This table covers 20 crystals that contain bismuth. Listed are band gap and volume per atom, calculated at the AM05 level with Quantum ESPRESSO 7.5. Mean atomic mass is taken from the formula and is not an output of the calculations. With AM05, calculated band gaps tend to fall below measured values.

| crystal | structure | band gap (eV) | mean atomic mass (u) | volume per atom (Å³) |
|---|---|---|---|---|
| Ca2BiI | P3m1 | 1.5 | 104 | 39.58 |
| InBi | zinc blende | 0.0 | 162 | 38.40 |
| Cs2TlBiCl6 | Fm-3m | 2.1 | 89 | 37.65 |
| K2TlBiCl6 | Fm-3m | 2.0 | 70 | 36.75 |
| Bi7Sb | R3m | 0.0 | 198 | 34.41 |
| BiTe | rock salt | 0.0 | 168 | 32.84 |
| GaInBiAs | R3m | 0.0 | 117 | 30.07 |
| BiSe | rock salt | 0.0 | 144 | 27.91 |
| Al4BiAs3 | P3m1 | 0.0 | 68 | 25.05 |
| Au2SnBi | P-6m2 | 0.0 | 180 | 23.98 |
| ZrCoBi | half-Heusler | 1.0 | 120 | 19.20 |
| Bi2SeO2 | I4/mmm | 0.4 | 106 | 18.32 |
| VFeBi | half-Heusler | 0.3 | 105 | 16.66 |
| Ba2TaBiO6 | Fm-3m | 2.6 | 76 | 15.91 |
| BiVO4 | I4_1/amd | 2.6 | 54 | 14.37 |
| YV2BiO8 | I-4m2 | 2.8 | 44 | 13.82 |
| KLiBi2O6 | R32 | 0.2 | 56 | 13.72 |
| LiBiO3 | R-3c | 0.7 | 53 | 12.09 |
| Li2NbBiO6 | R-3 | 1.4 | 41 | 11.32 |
| LaAl2BiO6 | P4/mmm | 2.9 | 50 | 10.71 |

Mean atomic mass generally runs against band gap: crystals whose band gap is larger mostly have a lower mean atomic mass. The tendency does not hold for ZrCoBi and Al4BiAs3. With band gap values of 1.0 eV and 0.0 eV, the mean atomic mass of ZrCoBi is higher: 120 u against 68 u. The 8 crystals that contain oxygen have a mean band gap of 1.7 eV. The others average 0.6 eV.